# Minimum direct gap and electron affinity of films that contain indium

We ran r2SCAN calculations in GPAW 26.7.0 for 10 films that contain indium, and the table gives their minimum direct gap and electron affinity.

```
crystal           crystal structure    film  minimum direct gap (eV)  electron affinity (eV)
AlIn2SbP2(010)                 Imm2  10.7 Å                     0.94                    4.14
InCuTe2(110)                  I-42d   8.9 Å                     1.02                    3.84
InAgSe2(11-20)                 P3m1   8.6 Å                     1.07                    4.64
GaInAs2(11-20)                  R3m  10.4 Å                     1.14                    4.03
InAlSb2(11-20)                 P3m1   6.7 Å                     1.19                    4.43
GaIn3Te2Se2(100)                 C2   8.2 Å                     1.21                    4.47
In3AsP2(11-20)                 P3m1   8.4 Å                     1.45                    3.90
GaInS3(11-20)                   R3c   9.5 Å                     1.49                    5.30
InAlN2(100)                  Pna2_1   8.6 Å                     1.49                    4.08
Al2InSb3(010)                  Imm2  13.3 Å                     1.51                    4.09
```

For the electron affinity, the two ends of the table are InCuTe2(110) at 3.84 eV and GaInS3(11-20) at 5.30 eV. In this table, the minimum direct gap and the electron affinity are not related in any clear way. For the 3 crystals that contain gallium, the mean electron affinity is 4.60 eV. For all other crystals it is 4.16 eV.